### Computed values of distance to the site's neighbours and density of states near the Fermi level for point defects in crystals that contain silver

The table below lists the distance to the site's neighbours and density of states near the Fermi level of 11 point defects in crystals that contain silver, all calculated with PBEsol in VASP.

| crystal | crystal structure | defect | mean distance to neighbours (Å) | DOS within 0.4 eV of the Fermi level (states/eV per atom) |
|---|---|---|---|---|
| Zr3Ag | P4/mmm | 16.7% Sc, −1% biaxial strain in the (001) plane | 3.0717 | 1.302 |
| Ag3Sb | Pmm2 | 8.33% Mg | 2.9981 | 0.294 |
| AlAg4 | R-3m | 25% In | 2.9964 | 0.293 |
| Al3Ag | Cmmm | Pb-doped, cell of 32 atoms | 2.9880 | 0.350 |
| InAg3 | Cu3Au type | Pb-doped, cell of 32 atoms | 2.9854 | 0.325 |
| ZrAg5Sn2 | Pmm2 | Cd-doped, cell of 32 atoms | 2.9477 | 0.434 |
| NiCu3Ag2Sn2 | Amm2 | 12.5% Bi | 2.8913 | 0.372 |
| TiAg | P4/nmm | 12.5% Hf | 2.8886 | 0.559 |
| Al2NiAgRu | I4mm | In-doped, cell of 25 atoms | 2.8699 | 0.363 |
| MgAgSb | half-Heusler | S-doped, cell of 24 atoms | 2.7763 | 0.195 |
| AgPt | R-3m | 6.25% Li | 2.7670 | 0.476 |

The distance to the site's neighbours is largest for Zr3Ag with 16.7% Sc (3.0717 Å) and smallest for AgPt with 6.25% Li (2.7670 Å). We looked for a connection between density of states near the Fermi level and distance to the site's neighbours in these data but found none that is clear.